### Calculated volumes per atom of crystals of space group P-62m that contain arsenic

Below are 15 crystals of space group P-62m that contain arsenic with their volumes per atom, calculated with MACE-MPA-0 using MACE 0.3.16. No calculation was needed for the mean atomic mass. It is fixed by each formula.

```
crystal,mean atomic mass (u),volume per atom (Å³)
Li18SbAs5,26,16.9
Mn3Co3AsP2,53,12.0
CrNiAs,62,13.5
MnCoAs,63,13.2
Ni2As,64,12.6
Al6Sb5As,70,22.7
Mn3Co3Sb2As,73,14.7
MnRuAs,77,15.0
CoRhAs,79,13.9
FePdAs,79,14.5
NiPdAs,80,14.3
Mo6As5P,82,15.6
Co2NiIrAs2,86,13.3
FeReAs,106,13.4
Ta6As5P,124,17.0
```

The volume per atom is largest for Al6Sb5As (22.7 Å³) and smallest for Mn3Co3AsP2 (12.0 Å³). In this set, the mean atomic mass and the volume per atom seem to vary independently of each other. Crystals that contain antimony (3 of them) average 18.1 Å³ in volume per atom, against 14.0 Å³ for the remainder.